Point defects in crystals that contain selenium and their maximum atomic spin moment and gap between filled and empty levels

The table we put together listed the maximum atomic spin moment and gap between filled and empty levels of 6 point defects in crystals that contain selenium, all calculated with HSE06+D3(BJ) in VASP. Before any of this, the crystal structures had been relaxed with r2SCAN+D3(BJ).

```
crystal   crystal structure                      defect  max. spin moment of an atom (μB)  gap between filled and empty levels (eV)
AlSe                 P6_3mc  Br-doped, cell of 48 atoms                              0.02                                     0.000
Ga3Se2S                P3m1  Bi-doped, cell of 36 atoms                              0.23                                     0.000
Mo2TeSe3              P-6m2  Cl-doped, cell of 36 atoms                              0.18                                     0.000
MoSe2              P6_3/mmc  Ga-doped, cell of 24 atoms                              0.20                                     0.021
InSe               P6_3/mmc  Mn-doped, cell of 32 atoms                              4.34                                     0.126
GaSe                  P-6m2  Nb-doped, cell of 32 atoms                              1.39                                     1.413
```

As a tendency rather than a strict rule, the crystals with the larger gaps between filled and empty levels also had the larger maximum atomic spin moments. Ga-doped MoSe2 and Bi-doped Ga3Se2S were among the cases that broke the trend. With 0.021 eV, Ga-doped MoSe2 had a gap between filled and empty levels that was larger than the 0.000 eV of Bi-doped Ga3Se2S, and still its maximum atomic spin moment of 0.20 μB was smaller than the 0.23 μB of Bi-doped Ga3Se2S.